With Quantum ESPRESSO 7.5, the mean nearest-neighbour distance and formation energy were computed at the PBEsol level for 10 crystals that contain germanium, which are collected in the following table. No calculation is required for the mean atomic mass, which is fixed by the formula.

| crystal | structure | mean nearest-neighbour distance (Å) | mean atomic mass (u) | formation energy (eV/atom) |
|---|---|---|---|---|
| Hf3GeO8 | P-4m2 | 2.0048 | 61 | −2.88 |
| Si2GeSnO8 | I-4m2 | 1.6932 | 31 | −2.02 |
| Si2GePbO8 | P3m1 | 1.6794 | 39 | −1.76 |
| HfSiGe | C2/c | 2.6603 | 93 | −0.56 |
| LaRu3SiGe | P-6c2 | 2.5737 | 90 | −0.54 |
| ZrSi5Ge3C3 | P3m1 | 2.1782 | 40 | 0.04 |
| NiPd2PtSiGe3 | Pm | 2.4131 | 89 | −0.50 |
| Zr3Ti2Ge3 | P6_3/mcm | 2.7060 | 73 | −0.89 |
| VMoGe4 | Pmc2_1 | 2.5579 | 73 | −0.22 |
| ZrCo5RuGe6 | Cmm2 | 2.4257 | 71 | −0.37 |

For most crystals in the table, a higher mean atomic mass is accompanied by a larger mean nearest-neighbour distance. An exception to this tendency is LaRu3SiGe: its mean atomic mass is higher than that of Zr3Ti2Ge3 (90 u against 73 u), yet its mean nearest-neighbour distance is smaller (2.5737 Å against 2.7060 Å). Among the listed crystals, the mean nearest-neighbour distance of Zr3Ti2Ge3 is largest and that of Si2GePbO8 is smallest, with 2.7060 Å and 1.6794 Å respectively.

The ability to make all of these crystals is not demonstrated by the calculations. Some exist only on paper.